Listed below are 8 aluminium vacancies in crystals that contain phosphorus with their outward shift of the neighbours and maximum shift of a host atom. All values were calculated with PBE in GPAW.

| crystal | crystal structure | defect | mean outward shift of neighbours (Å) | max. shift of a host atom (Å) |
|---|---|---|---|---|
| Al2In4AsP5 | Pm | Al vacancy (next to 4 P), cell of 23 atoms | 0.378 | 1.0 |
| Al8As5P3 | Cm | Al vacancy (site 1 of 8), cell of 31 atoms | -0.034 | 0.1 |
| AlIn3P4 | P-43m | Al vacancy, cell of 31 atoms | -0.065 | 0.1 |
| AlP | zinc blende | Al vacancy, cell of 53 atoms | -0.002 | 0.0 |
| Al3InP4 | Amm2 | Al vacancy (site 2 of 2), cell of 31 atoms | 0.044 | 0.2 |
| Al2SbP | R3m | Al vacancy (next to 1 P and 3 Sb), cell of 27 atoms | -0.333 | 0.4 |
| AlB2P3 | P3m1 | Al vacancy, cell of 23 atoms | -0.274 | 0.4 |
| Al2AsP | P3m1 | Al vacancy (next to 3 As and 1 P), cell of 35 atoms | -0.141 | 0.2 |

- The largest outward shift of the neighbours in the table is found for the Al vacancy in Al2In4AsP5 (0.378 Å), and the smallest for the Al vacancy in Al2SbP (-0.333 Å).
- No clear tendency is found when the outward shift of the neighbours is compared with the maximum shift of a host atom in this set.
- The mean outward shift of the neighbours is 0.119 Å among the 3 crystals that contain indium and -0.157 Å among the others.